### Calculated band gap and density for a set of crystals of space group Pmc2_1

Unnamed-code calculations with PBEsol give the band gap and density of the 8 crystals of space group Pmc2_1 listed here.

| crystal | band gap (eV) | density (g/cm³) |
|---|---|---|
| Hf2SiC | 0.00 | 11.9 |
| Ta2SiC | 0.00 | 12.2 |
| ZnBeSe2 | 2.33 | 5.0 |
| SrSc2TiO6 | 2.28 | 4.6 |
| ZnBeS2 | 3.12 | 3.5 |
| ZnBeTe2 | 1.58 | 5.5 |
| Ni2SiGe | 0.00 | 7.3 |
| Al4RuOs | 0.00 | 8.0 |

Crystals with a higher density mostly have a smaller band gap. The trend does not hold for ZnBeSe2 and SrSc2TiO6: with a higher density (5.0 g/cm³ against 4.6 g/cm³), ZnBeSe2 has a larger band gap (2.33 eV against 2.28 eV). The band gap drops monotonically down the group (ZnBeS2 3.12 eV, ZnBeSe2 2.33 eV, ZnBeTe2 1.58 eV).